**Calculated maximum gap near the Fermi level and maximum atomic spin moment for a set of gallium-doped crystals that contain oxygen**

Calculations with the unnamed plane-wave code at the r2SCAN level supply the maximum gap near the Fermi level and maximum atomic spin moment of the 9 gallium-doped crystals that contain oxygen assembled in the table. Before these calculations, all structures were relaxed using PBEsol.

| crystal | crystal structure | defect | max. gap near the Fermi level (eV) | max. spin moment of an atom (μB) |
|---|---|---|---|---|
| MgSnO2 | P2_1/m | Ga-doped, cell of 32 atoms | 1.1 | 0.088 |
| TiNi4SiO8 | F-43m | Ga-doped, cell of 28 atoms | 2.2 | 1.588 |
| SrTiGeO5 | P2_1/c | Ga-doped, cell of 32 atoms | 3.1 | 0.271 |
| SiGeN2O | P2_1 | Ga-doped, cell of 30 atoms | 4.0 | 0.167 |
| TiSiO4 | C2 | Ga-doped, cell of 36 atoms | 4.3 | 0.147 |
| SiGeO4 | C2 | Ga-doped, cell of 36 atoms | 4.4 | 0.189 |
| ZrHfGe2O8 | I-4 | Ga-doped, cell of 24 atoms | 4.6 | 0.114 |
| Si2GeO6 | C2 | Ga-doped, cell of 36 atoms | 5.2 | 0.134 |
| SiO2 | C222_1 | Ga-doped, cell of 36 atoms | 5.9 | 0.156 |

Knowing the maximum atomic spin moment of a crystal in this set says little about its maximum gap near the Fermi level, since the two vary without any evident pattern. The largest maximum gap near the Fermi level in the set belongs to Ga-doped SiO2 (5.9 eV), and the smallest to Ga-doped MgSnO2 (1.1 eV).